We calculate the band gaps of 6 crystals of space group R-3m that contain sulfur. We use G0W0@PBEsol and run the calculations in VASP. The table below shows the results. Before these calculations we relax all structures with PBE. Mean atomic mass is a property of the formula. It is not an output of the calculations.

| crystal | mean atomic mass (u) | band gap (eV) |
|---|---|---|
| KYS2 | 48.0 | 3.82 |
| KSbS2 | 56.2 | 1.56 |
| KBiS2 | 78.0 | 2.13 |
| YTlS2 | 89.4 | 2.23 |
| TlBiS2 | 119.4 | 0.85 |
| Pb2SeS | 131.4 | 0.82 |

- The band gap and the mean atomic mass tend to move in opposite directions. A larger band gap usually goes with a lower mean atomic mass.
- An exception is YTlS2 against KSbS2. Its band gap is larger (2.23 eV against 1.56 eV), yet its mean atomic mass is higher (89.4 u against 56.2 u).
- The mean band gap is 2.50 eV for the 3 crystals that contain potassium and 1.30 eV for all others.
- The band gap of KYS2 is 3.82 eV. This is the largest value here. The smallest value belongs to Pb2SeS, at 0.82 eV.